Listed here are 17 crystals of space group Cm that contain tin with their volume per atom and Young's modulus, as calculated with PET-OMAD-S in UPET 0.3.1.

```
crystal        volume per atom (Å³)  Young's modulus (GPa)
Si4GeSnC4                      13.0                    264
SiGe2Sn3C6                     13.6                    248
Si2GeSnPbC3                    15.8                    162
Si3Ge2Sn3C4                    16.0                    101
Si4GeSn2PbC4                   16.9                     75
Si9GeSnC                       19.3                    123
Cu5AuSn4Bi2                    19.8                     79
Si8Sn3C                        21.0                    109
Si5Ge5Sn2                      23.2                     89
SiGe9Sn2                       24.3                     84
SiGe3Sn2                       25.8                     73
Cd2Sn2AsP3                     25.8                     70
Ba2Li2Cd3Sn3                   26.5                     45
Cd2Cu4Sn2Te7S                  28.3                     47
Sn9C                           29.9                     46
Cs4GeSnICl11                   31.5                     15
In2CdSnSb4                     34.4                     52
```

I see a general tendency for the volume per atom to be smaller in crystals whose Young's modulus is higher. Si8Sn3C has a higher Young's modulus than Si4GeSn2PbC4 (109 GPa against 75 GPa), yet its volume per atom is larger: 21.0 Å³ against 16.9 Å³. I find the largest volume per atom for In2CdSnSb4 and the smallest for Si4GeSnC4, at 34.4 Å³ and 13.0 Å³ respectively. I compared the 10 crystals that contain silicon with the remainder. Their mean volume per atom is 18.9 Å³, that of the others 28.0 Å³.